**Band gaps across crystals of space group P6_3mc**

For 9 crystals of space group P6_3mc, the band gaps below were calculated with PBEsol in ABINIT 10.8.3. All calculations use structures relaxed earlier with PBE. Unlike the other columns, the mean atomic mass follows directly from the formula.

| crystal | band gap (eV) | mean atomic mass (u) |
|---|---|---|
| ZnSe | 1.05 | 72.2 |
| WMo3N4 | 0.00 | 66.0 |
| WSiC2 | 0.00 | 59.0 |
| MgSe | 2.40 | 51.6 |
| ZnS | 1.89 | 48.7 |
| MgZn2O3 | 1.29 | 33.8 |
| MgS | 3.21 | 28.2 |
| TiSiC2 | 1.13 | 25.0 |
| MgO | 3.37 | 20.2 |

Crystals with a larger band gap mostly have a lower mean atomic mass. Compare MgSe and TiSiC2: the band gap is 2.40 eV against 1.13 eV, the mean atomic mass 51.6 u against 25.0 u, so MgSe combines a larger band gap with a mean atomic mass that is higher.